# Calculated density of states near the Fermi level and distance to the site's neighbours for point defects in crystals that contain titanium

None of the values in this table are measured. The density of states near the Fermi level and distance to the site's neighbours of these 12 point defects in crystals that contain titanium come from r2SCAN+D3(BJ) calculations carried out in the unnamed code.

| crystal | crystal structure | defect | DOS within 0.4 eV of the Fermi level (states/eV per atom) | mean distance to neighbours (Å) |
|---|---|---|---|---|
| HfTiN2 | C2 | 16.7% Bi | 0.406 | 2.3506 |
| TiRu | CsCl type | Mo-doped, cell of 32 atoms | 0.347 | 2.6463 |
| Ti3In | P6_3/mmc | Ga-doped, cell of 24 atoms | 1.072 | 2.8541 |
| Hf2TiC3 | I4/mmm | N-doped, cell of 30 atoms | 0.141 | 2.2751 |
| Hf2TiTaSe8 | C2/m | Te-doped, cell of 36 atoms | 0.351 | 2.8201 |
| TiTaCN | R3m | V-doped, cell of 52 atoms | 0.317 | 2.1555 |
| Ti | Cmmm | 2.78% Hf, +3% biaxial strain in the (10-10) plane | 1.012 | 3.0327 |
| Ti2In5 | P4/mbm | 12.5% Zr | 0.610 | 3.0385 |
| Ti2GaC | P6_3/mmc | 25% Si | 0.503 | 2.6780 |
| TiSe2 | CdI2 type | V-doped, cell of 27 atoms | 0.300 | 2.5276 |
| Ba3TiTa2O9 | P-3m1 | S-doped, cell of 45 atoms | 0.252 | 2.3294 |
| Hf2Ti3CN4 | R-3m | 25% B | 0.340 | 2.2807 |

Of all the crystals listed, Ga-doped Ti3In has the highest density of states near the Fermi level (1.072 states/eV per atom) and N-doped Hf2TiC3 the lowest (0.141 states/eV per atom). A higher density of states near the Fermi level usually goes with a larger distance to the site's neighbours in this table. This is a tendency, and it has exceptions.

HfTiN2 with 16.7% Bi and Mo-doped TiRu run against this: HfTiN2 with 16.7% Bi has the higher density of states near the Fermi level (0.406 states/eV per atom against 0.347 states/eV per atom), yet its distance to the site's neighbours is smaller (2.3506 Å against 2.6463 Å). Another pair that goes against the trend is Ga-doped Ti3In and Ti2In5 with 12.5% Zr. The density of states near the Fermi level of Ga-doped Ti3In is higher, 1.072 states/eV per atom versus 0.610 states/eV per atom, but its distance to the site's neighbours of 2.8541 Å is smaller than the 3.0385 Å of Ti2In5 with 12.5% Zr.